### Calculated distance to the site's neighbours, substitution energy and change in volume per atom for point defects in crystals that contain indium

Calculated values of distance to the site's neighbours, substitution energy and change in volume per atom for 11 point defects in crystals that contain indium follow. All runs used SevenNet-0+D3(BJ) in SevenNet.

| crystal | crystal structure | defect | mean distance to neighbours (Å) | substitution energy (eV) | change in volume (%) |
|---|---|---|---|---|---|
| InSe | P6_3/mmc | Pb-doped, cell of 32 atoms | 2.827 | 0.5 | 0.5 |
| GaInTeSe | R3m | Bi-doped, +1% biaxial strain in the (0001) plane, cell of 28 atoms | 2.771 | 1.0 | 1.7 |
| In3SbAs2 | I-4m2 | Se-doped, cell of 30 atoms | 2.744 | -0.8 | -0.8 |
| GaIn2Sb3 | Imm2 | Ge-doped, cell of 30 atoms | 2.724 | 0.6 | 0.4 |
| In3As2P | Pmm2 | Se-doped, cell of 24 atoms | 2.723 | -0.5 | 1.3 |
| Al3In2Sb2As3 | R3m | Si-doped, cell of 30 atoms | 2.524 | 0.6 | -1.3 |
| Ga2InP3 | P3m1 | Zn-doped, cell of 24 atoms | 2.373 | 0.5 | -0.1 |
| GaInP2 | Cm | Ru-doped, cell of 32 atoms | 2.258 | 0.4 | -0.8 |
| ScAlInN3 | P3m1 | O-doped, cell of 48 atoms | 2.240 | -2.7 | -0.5 |
| Al3Ga2InN6 | P3m1 | Zn-doped, cell of 36 atoms | 2.064 | 3.6 | 1.3 |
| ScAlIn2O6 | P-6m2 | F-doped, cell of 30 atoms | 1.909 | -0.2 | 1.2 |

Pb-doped InSe has the largest distance to the site's neighbours in the table (2.827 Å), and F-doped ScAlIn2O6 has the smallest (1.909 Å). No clear trend links distance to the site's neighbours and substitution energy across these crystals.